This table collects calculated electron affinity, ionisation energy and minimum direct gap for 10 films with (010) faces, obtained with PBEsol in GPAW with local orbitals. The crystal structures had been relaxed beforehand with a different method, r2SCAN.

| crystal | crystal structure | film | electron affinity (eV) | ionisation energy (eV) | minimum direct gap (eV) |
|---|---|---|---|---|---|
| HfTiS4(010) | Cmmm | 8.4 Å | 5.9 | 6.204 | 0.330 |
| Cd3SeS2(010) | Imm2 | 12.6 Å | 4.6 | 5.855 | 1.231 |
| Zn5Te4Se(010) | Cm | 4.2 Å | 2.8 | 5.457 | 2.648 |
| In4AsP3(010) | Cm | 8.4 Å | 3.8 | 5.269 | 1.434 |
| ZnCd2Te2Se(010) | Imm2 | 6.6 Å | 4.0 | 5.195 | 1.167 |
| Ge6TeSe5(010) | Cm | 17.8 Å | 4.1 | 4.784 | 0.653 |
| PbTe(010) | NiAs type | 7.7 Å | 4.1 | 4.697 | 0.645 |
| CaH2(010) | Pnma | 7.1 Å | 1.5 | 4.542 | 3.226 |
| Ge2BiSbTe5(010) | Cm | 12.1 Å | 3.9 | 4.527 | 0.690 |
| ScOF(010) | P2_1/c | 7.7 Å | 1.1 | 3.960 | 2.829 |

The electron affinity tends to fall as the minimum direct gap rises across the table. Cd3SeS2(010) and Ge2BiSbTe5(010) are one exception to this tendency: Cd3SeS2(010) has the larger minimum direct gap (1.231 eV against 0.690 eV), yet its electron affinity is larger (4.6 eV against 3.9 eV).